Using PBE as implemented in VASP 6.6.1, we computed the density of states near the Fermi level and defect formation energy of 10 point defects in crystals that contain tantalum. The table below summarizes these values.

```
crystal     crystal structure                                                                   defect  DOS within 0.4 eV of the Fermi level (states/eV per atom)  defect formation energy (eV)
TaC                    I4/mmm  N interstitial, −2% biaxial strain in the (001) plane, cell of 33 atoms                                                       0.29                          4.66
HfTa4C5                  Immm                               Ta vacancy (site 1 of 2), cell of 29 atoms                                                       0.26                          4.38
TiTaAl3Ag                Amm2                               Al vacancy (site 2 of 3), cell of 35 atoms                                                       0.55                          2.30
TaNbAl6                  C2/m        Ta-on-Al antisite (next to 8 Al, 1 Nb and 3 Ta), cell of 24 atoms                                                       0.31                          1.64
TiTaSi2                  Cmmm                                             Ta vacancy, cell of 31 atoms                                                       0.59                          1.64
Ti2TaNbSi4               Pmmm                                             Ta vacancy, cell of 31 atoms                                                       0.60                          1.46
Ta2Al5Ag               P4/mmm                                             Ag vacancy, cell of 31 atoms                                                       0.57                          0.69
Ti3TaSi4                 Pmmm                        Ti-on-Si antisite (site 2 of 2), cell of 32 atoms                                                       0.68                          0.46
Ta4Co2N                 Fd-3m                                         C interstitial, cell of 29 atoms                                                       0.89                         -0.04
TaNb2C3                 P-3m1                                      Ta-on-Nb antisite, cell of 24 atoms                                                       0.34                         -0.07
```

There is a broad tendency for the density of states near the Fermi level to be lower in crystals whose defect formation energy is higher. Compare the Ta vacancy in Ti2TaNbSi4 with the Ta-on-Nb antisite in TaNb2C3. The defect formation energy is higher for the Ta vacancy in Ti2TaNbSi4 (1.46 eV against -0.07 eV), but the density of states near the Fermi level of the Ta vacancy in Ti2TaNbSi4 is higher (0.60 states/eV per atom against 0.34 states/eV per atom). The density of states near the Fermi level ranges from 0.26 states/eV per atom for the Ta vacancy in HfTa4C5 up to 0.89 states/eV per atom for the C interstitial in Ta4Co2N. All defects considered are neutral, with energies given for atoms exchanged with the pure elements.